**Films with (100) faces: electron affinity and minimum direct gap from calculations**

The table below lists 9 films with (100) faces with their electron affinity and minimum direct gap. All of these values come from LDA calculations run in CP2K. Before any of this, the structures had already been relaxed with PBEsol.

| crystal | crystal structure | film | electron affinity (eV) | minimum direct gap (eV) |
|---|---|---|---|---|
| NaN3(100) | C2/m | 17.7 Å | 1.8 | 4.0 |
| Na3VO4(100) | I-42m | 5.0 Å | 2.0 | 2.6 |
| ZrO2(100) | P4_2/nmc | 5.4 Å | 2.6 | 2.5 |
| Cs2S3(100) | Cmc2_1 | 15.1 Å | 3.0 | 1.2 |
| Si2Ge3Sn(100) | I-4m2 | 8.1 Å, H-capped | 3.3 | 0.9 |
| GaAlN2(100) | P-4m2 | 7.9 Å | 4.0 | 2.2 |
| KLaTi2O6(100) | I-42m | 10.9 Å | 4.1 | 2.3 |
| Pb5Te2Se3(100) | C2/m | 19.1 Å | 4.3 | 0.7 |
| Si2GeC(100) | Pmn2_1 | 10.2 Å | 4.7 | 0.7 |

The minimum direct gap and the electron affinity mostly pull in opposite directions here. Where the minimum direct gap is larger, the electron affinity is usually smaller. KLaTi2O6(100) and Cs2S3(100) go against the trend. KLaTi2O6(100) has the larger minimum direct gap of the two (2.3 eV versus 1.2 eV), but its electron affinity of 4.1 eV is larger than the 3.0 eV we get for Cs2S3(100).